The table lists work function and density of states near the Fermi level for 10 films that contain tungsten. All values were calculated with PBE+rVV10L in VASP 6.6.1. The structures were relaxed with PBEsol before these calculations.

```
crystal       crystal structure                    film  work function (eV)  DOS within 0.2 eV of the Fermi level (states/eV per atom)
WSiC2(11-20)                R3m                   9.3 Å               4.714                                                      0.402
WP2(100)                   C2/m                  14.8 Å               4.658                                                      0.420
WMoN2(10-10)              P-3m1                   9.8 Å               4.516                                                      0.454
WN(11-20)               WC type                   9.9 Å               4.543                                                      0.456
In2W11(001)                   –  8 Å, In at the surface               4.527                                                      0.574
W3Mo2(110)                 C2/m                  12.6 Å               4.352                                                      0.734
W11Mo2(001)                   –  8 Å, Mo at the surface               4.372                                                      0.813
WMo(110)                   Cmme                   9.0 Å               4.206                                                      0.816
Ag2W11(001)                   –  8 Å, Ag at the surface               4.394                                                      0.900
VWSi4(010)                 Cmmm                   3.9 Å               4.423                                                      1.189
```

The work function ranges from 4.206 eV for WMo(110) to 4.714 eV for WSiC2(11-20). In general, the higher the density of states near the Fermi level, the smaller the work function. Compare VWSi4(010) and W3Mo2(110). The density of states near the Fermi level is higher for VWSi4(010) (1.189 states/eV per atom) than for W3Mo2(110) (0.734 states/eV per atom). The work function is larger for VWSi4(010) (4.423 eV) than for W3Mo2(110) (4.352 eV). The 4 crystals that contain molybdenum have a mean work function of 4.362 eV. The rest average 4.543 eV.